Table of band gaps, calculated with PBE in Quantum ESPRESSO, covering 18 crystals of space group R3. Before these runs the structures were relaxed with a different method, LDA. Mean atomic mass comes straight from the formula, not from the calculations.

```
crystal,band gap (eV),mean atomic mass (u)
HfTiMn2O6,0.8,43.22
Li7TaSe6,0.8,50.24
LiTaNbAgO6,2.0,48.47
LuGaIn2O6,2.4,57.03
MgTiBi2O6,2.7,58.61
ScGaIn2O6,2.7,44.03
Sc2AlBiO6,2.8,42.19
KLiTaNbO6,2.9,41.59
AlGa2InO6,3.0,37.72
ScGa2InO6,3.1,39.52
MgHfBi2O6,3.1,71.67
Li2TaSbO6,3.4,41.26
ScAlGaInO6,3.4,35.25
NaLiNb2O6,4.1,31.17
Li7TaO6,4.6,23.25
NaLiTa2O6,4.7,48.78
MgZnSi2O6,4.9,24.18
YAl3O6,5.3,26.58
```

Most crystals with a higher mean atomic mass have a smaller band gap, but the trend is not strict. MgHfBi2O6 goes against this: its mean atomic mass is higher than that of HfTiMn2O6 (71.67 u against 43.22 u), yet its band gap of 3.1 eV is larger than the 0.8 eV of HfTiMn2O6. Although LiTaNbAgO6 and NaLiTa2O6 are close in mean atomic mass, at 48.47 u and 48.78 u, their band gaps of 2.0 eV and 4.7 eV are well apart.